Calculated ionisation energy, band gap, electron affinity and surface energy relative to the bulk and H2 for films with (100) faces

Below are ionisation energy, band gap, electron affinity and surface energy relative to the bulk and H2 of 8 films with (100) faces. None of the values is measured. They were computed in GPAW 26.7.0 with PBEsol.

```
crystal        crystal structure             film  ionisation energy (eV)  band gap (eV)  electron affinity (eV)  surface energy against bulk and H2 (J/m²)
Ge2Sn(100)                  C2/m  6.3 Å, H-capped                   4.644           0.80                    3.84                                      0.441
GeSn(100)                   Pmna  6.4 Å, H-capped                   4.629           0.84                    3.79                                      0.364
Si3Ge(100)                  Fmm2  9.7 Å, H-capped                   4.613           0.90                    3.72                                      0.245
Ge(100)                 P4_32_12  8.9 Å, H-capped                   4.932           0.97                    3.96                                      0.480
Si3GeSn2(100)               Imm2  6.1 Å, H-capped                   4.615           1.02                    3.59                                      0.213
Si5Ge(100)                  Imm2  7.7 Å, H-capped                   4.670           1.08                    3.59                                      0.209
SiSn(100)                   Imm2  6.3 Å, H-capped                   4.654           1.31                    3.35                                      0.241
Si2Ge3Sn(100)             Pmn2_1  4.0 Å, H-capped                   4.987           1.93                    3.05                                      0.274
```

No crystal here exceeds Ge(100) in surface energy relative to the bulk and H2, at 0.480 J/m². None falls below Si5Ge(100), at 0.209 J/m². The electron affinity and the surface energy relative to the bulk and H2 tend to rise together. Crystals with a larger electron affinity mostly have a higher surface energy relative to the bulk and H2. Si3GeSn2(100) goes against this trend. Its electron affinity is larger than that of Si2Ge3Sn(100), 3.59 eV against 3.05 eV. Yet its surface energy relative to the bulk and H2 is lower, 0.213 J/m² against 0.274 J/m².